Computed mean nearest-neighbour distances for a set of crystals that contain yttrium

Listed below are the mean nearest-neighbour distances of 16 crystals that contain yttrium, as calculated using PET-MAD-S 1.6 and the UPET code. The values of the mean atomic mass derive from the formula of each crystal, not from the calculations.

```
crystal,mean atomic mass (u),mean nearest-neighbour distance (Å)
YVO4 (I4_1/amd),34,1.81
Y3Al2BN6 (P3m1),35,1.92
Y3Al3Ga2N8 (P3m1),37,1.98
YClO (P4/nmm),47,2.52
Y3SiBrN4 (P-43m),48,2.12
KYS2 (R-3m),48,2.87
Ba2YTaF12 (C222),48,2.14
NaY2CuS4 (Cmcm),49,2.56
Y2S3 (P-3m1),55,2.72
CsKY2Cd2N4 (I-42m),63,2.46
YTaCu2Si4 (P4mm),64,2.52
Cs2YAgCl6 (Fm-3m),68,2.87
Y2Zn8InAg (Pmmm),77,2.65
Y3InC (Pm-3m),79,2.66
Y3TlSi (Pm-3m),100,2.91
YPt (Pnma),142,2.89
```

Of all entries, Y3TlSi shows the largest mean nearest-neighbour distance, 2.91 Å, and YVO4 the smallest, 1.81 Å. The data suggest that the mean atomic mass is generally higher in crystals whose mean nearest-neighbour distance is larger. Not all crystals follow this pattern. The mean nearest-neighbour distance is larger for KYS2 (2.87 Å) than for YTaCu2Si4 (2.52 Å), whereas the mean atomic mass of KYS2 (48 u) is lower than that of YTaCu2Si4 (64 u). Despite a similar mean nearest-neighbour distance, 2.87 Å for KYS2 and 2.89 Å for YPt, the two crystals differ considerably in mean atomic mass: 48 u and 142 u.